Point defects in crystals that contain arsenic: maximum shift of a host atom and outward shift of the neighbours

The maximum shift of a host atom and outward shift of the neighbours of 9 point defects in crystals that contain arsenic are shown below. They were computed with UPET 0.3.1 at the PET-OMat-S level.

```
crystal,crystal structure,defect,max. shift of a host atom (Å),mean outward shift of neighbours (Å)
Ga6Sb2As3P,P3m1,"Ga vacancy (site 2 of 6), cell of 35 atoms",0.4,-0.379
AlGaSbAs,R3m,"Al vacancy, cell of 27 atoms",0.4,-0.359
In3AsP2,I-4m2,"As vacancy, cell of 29 atoms",0.2,-0.213
GaInAs2,R3m,"As vacancy (next to 1 Ga and 3 In), cell of 27 atoms",0.4,-0.199
Ga2SbAs,P-4m2,"Ga-on-Sb antisite, +2.4% biaxial strain in the (001) plane, cell of 32 atoms",0.2,-0.155
Ga3AsP2,I-4m2,"Ga vacancy (next to 4 P), cell of 29 atoms",0.1,-0.107
Al2InAsP2,P3m1,"As-on-P antisite (next to 3 Al and 1 In), cell of 24 atoms",0.1,0.059
Ga5In2As7,Cm,"As-on-Ga antisite (site 3 of 5), cell of 28 atoms",0.1,0.106
Al2GaIn2As5,R3m,"As-on-Al antisite (site 1 of 2), cell of 30 atoms",0.2,0.127
```

The table shows a tendency. The larger the outward shift of the neighbours, the smaller the maximum shift of a host atom, in most cases. The tendency does not hold for the As-on-Al antisite in Al2GaIn2As5 and the Ga vacancy in Ga3AsP2. The outward shift of the neighbours of the As-on-Al antisite in Al2GaIn2As5 is larger: 0.127 Å against -0.107 Å. But its maximum shift of a host atom is larger: 0.2 Å against 0.1 Å. The mean outward shift of the neighbours is -0.298 Å for the 3 crystals that contain antimony. It is -0.038 Å for the rest.